# Calculated minimum direct gap and mean nearest-neighbour distance of films with (11-20) faces

The table lists the minimum direct gap and mean nearest-neighbour distance of 9 films with (11-20) faces, calculated with PBEsol in GPAW.

| crystal | crystal structure | film | minimum direct gap (eV) | mean nearest-neighbour distance (Å) |
|---|---|---|---|---|
| BN(11-20) | wurtzite | 6.4 Å | 3.968 | 1.49 |
| AlN(11-20) | wurtzite | 9.3 Å | 3.034 | 1.85 |
| YAlN2(11-20) | R-3m | 9.6 Å | 1.526 | 2.00 |
| AlInAsP(11-20) | P3m1 | 8.1 Å | 1.648 | 2.42 |
| CdS(11-20) | wurtzite | 10.3 Å | 1.705 | 2.48 |
| AlInAs2(11-20) | P3m1 | 12.4 Å | 1.149 | 2.49 |
| InP(11-20) | wurtzite | 6.2 Å | 1.530 | 2.52 |
| CaGaAgSb2(11-20) | P3m1 | 4.5 Å | 1.192 | 2.74 |
| HgTe(11-20) | wurtzite | 6.9 Å | 1.183 | 2.77 |

Minimum direct gap ranges from 1.149 eV for AlInAs2(11-20) to 3.968 eV for BN(11-20). The tendency is clear but not strict: a larger minimum direct gap usually means a smaller mean nearest-neighbour distance.

CdS(11-20) and YAlN2(11-20) do not fit. The minimum direct gap is larger for CdS(11-20) (1.705 eV against 1.526 eV), while the mean nearest-neighbour distance of CdS(11-20) is larger (2.48 Å against 2.00 Å). Compare YAlN2(11-20) and InP(11-20): minimum direct gap 1.526 eV and 1.530 eV, mean nearest-neighbour distance 2.00 Å and 2.52 Å. Similar in one, clearly apart in the other.